## Computed values for crystals that contain tellurium: minimum direct gap, density and mean nearest-neighbour distance

With r2SCAN in VASP 6.6.1, the minimum direct gap, density and mean nearest-neighbour distance were calculated for 15 crystals that contain tellurium. The results are listed in the table.

| crystal | minimum direct gap (eV) | density (g/cm³) | mean nearest-neighbour distance (Å) |
|---|---|---|---|
| Mg6TeSe3S2 (P3m1) | 1.98 | 3.05 | 2.529 |
| Mg3Cd3Te4S2 (Pm) | 1.28 | 4.44 | 2.645 |
| Be3CdTe2S2 (Cmm2) | 1.64 | 4.52 | 2.301 |
| Y2Te2S (P-6m2) | 1.84 | 4.54 | 2.905 |
| In2TeO (Ima2) | 1.13 | 5.15 | 2.394 |
| In4GeP2Te (I-42m) | 0.30 | 5.16 | 2.627 |
| MgAg2SiTe4 (I-4) | 1.30 | 5.18 | 2.635 |
| Cd2TeS (R3m) | 0.45 | 5.29 | 2.625 |
| Cd5TeSe2S2 (I-4m2) | 0.92 | 5.29 | 2.629 |
| Ga7Te10 (R32) | 1.19 | 5.29 | 2.606 |
| Cd4Te3S (Pmm2) | 0.93 | 5.52 | 2.699 |
| CdCu2SnTe4 (I-42m) | 0.16 | 5.96 | 2.645 |
| InTe (I4/mcm) | 0.25 | 6.04 | 3.025 |
| Zn2HgTe3 (P3m1) | 0.65 | 6.42 | 2.677 |
| CdPb3Te4 (Imma) | 1.06 | 7.75 | 3.098 |

At the top of the range in density stands CdPb3Te4, with 7.75 g/cm³. At the bottom stands Mg6TeSe3S2, with 3.05 g/cm³. Crystals with a larger minimum direct gap mostly have a lower density. This is a tendency, not a strict rule.

CdPb3Te4 is an exception. Its minimum direct gap is larger than that of In4GeP2Te (1.06 eV against 0.30 eV). Yet its density, 7.75 g/cm³, is higher than that of In4GeP2Te, 5.16 g/cm³. If only the 3 crystals that contain magnesium are taken, the mean density is 4.22 g/cm³. For the others, the mean is 5.58 g/cm³.